**Crystals of space group P4/mmm: densities of states near the Fermi level**

For 11 crystals of space group P4/mmm, the densities of states near the Fermi level below were calculated with r2SCAN using VASP 6.6.1. Geometries come from a prior relaxation with PBEsol. Mean atomic mass is derived from composition and is not a calculated result. Such calculations leave open whether all of these crystals can be made, and some have never existed beyond paper.

| crystal | mean atomic mass (u) | DOS within 0.2 eV of the Fermi level (states/eV per atom) |
|---|---|---|
| Fe2CoNi | 57.33 | 1.0 |
| CoPd3 | 94.55 | 0.8 |
| MnFeNi5Pt | 74.92 | 0.5 |
| Al2CoCu | 44.11 | 0.5 |
| La2ScTiO6 | 46.66 | 0.4 |
| ZnCoPb2S4 | 83.37 | 0.4 |
| InTlP2 | 95.29 | 0.4 |
| Li5MoAs2N | 32.72 | 0.3 |
| HfTaC2 | 95.87 | 0.2 |
| BaYMn2O5 | 46.23 | 0.1 |
| MgCdTeSe | 85.82 | 0.1 |

Similar mean atomic mass does not imply similar density of states near the Fermi level: CoPd3 and InTlP2 have 94.55 u and 95.29 u but 0.8 states/eV per atom and 0.4 states/eV per atom. No clear link between mean atomic mass and density of states near the Fermi level appears here.